## Calculated ionisation energy, surface energy and electron affinity for films that contain rhodium

This report covers 9 films that contain rhodium. Their ionisation energy, surface energy and electron affinity were obtained from r2SCAN calculations carried out with VASP.

```
crystal          crystal structure    film  ionisation energy (eV)  surface energy (J/m²)  electron affinity (eV)
RhAsTe(001)                  P2_13   6.2 Å                     5.0                  0.848                    4.55
RhSbS(001)                   P2_13   9.0 Å                     5.0                  1.046                    4.73
RhP2(100)                   P2_1/c  10.6 Å                     5.4                  1.181                    5.25
CuRhO2(11-20)                 R-3m   6.1 Å                     4.6                  1.479                    4.38
TaRhO4(110)                 I4_1md   7.1 Å                     6.9                  1.558                    6.11
Rh2WO6(001)               P4_2/mnm  18.0 Å                     4.3                  1.645                    4.25
TiRhAs(110)           half-Heusler   4.1 Å                     4.2                  1.762                    3.79
RhPSe(110)                   P2_13   8.2 Å                     4.7                  1.868                    4.62
Na2LiRh3O6(010)               C2/m   9.4 Å                     3.6                  2.007                    3.46
```

The ionisation energy and the electron affinity broadly move together here. Where the ionisation energy is higher, the electron affinity is mostly larger too. An example that breaks the trend is RhAsTe(001), which has a higher ionisation energy than RhPSe(110) (5.0 eV and 4.7 eV) but an electron affinity that is smaller (4.55 eV and 4.62 eV). The highest ionisation energy belongs to TaRhO4(110) (6.9 eV), the lowest ionisation energy to Na2LiRh3O6(010) (3.6 eV).